### Results for crystals of space group I-4m2: mean nearest-neighbour distance, elastic constant C44 and longitudinal speed of sound

Calculated values of mean nearest-neighbour distance, elastic constant C44 and longitudinal speed of sound follow for 15 crystals of space group I-4m2. Method: PET-OMat-S. Program: UPET.

| crystal | mean nearest-neighbour distance (Å) | C44 (GPa) | longitudinal speed of sound (km/s) |
|---|---|---|---|
| Si6SnC7 | 1.9212 | 193 | 10.1 |
| Al3AsP2 | 2.4065 | 56 | 7.0 |
| Hf2TiSiO8 | 1.7927 | 57 | 6.8 |
| Al2GaAsN2 | 2.0419 | 81 | 6.6 |
| TiNiRuSi2 | 2.4175 | 54 | 6.4 |
| Ga2BAsP2 | 2.2414 | 62 | 6.1 |
| CaMnCoP2 | 2.3837 | 77 | 5.9 |
| LaEuP2O8 | 1.7089 | 44 | 5.7 |
| CoNiCuMo | 2.5381 | 104 | 5.7 |
| PdPtGe | 2.5546 | 45 | 4.1 |
| In2TlP3 | 2.5936 | 38 | 4.1 |
| GaIn2As3 | 2.5976 | 36 | 4.1 |
| Cd3SeS2 | 2.5954 | 24 | 3.9 |
| MgCd2Te3 | 2.8444 | 18 | 3.2 |
| Hg5Se3S2 | 2.6525 | 23 | 2.9 |

A larger mean nearest-neighbour distance tends to go with a lower longitudinal speed of sound, though not in every case. Al3AsP2 and LaEuP2O8 are an exception. The mean nearest-neighbour distance of Al3AsP2, 2.4065 Å, exceeds that of LaEuP2O8, 1.7089 Å, yet the longitudinal speed of sound of Al3AsP2 is higher: 7.0 km/s against 5.7 km/s.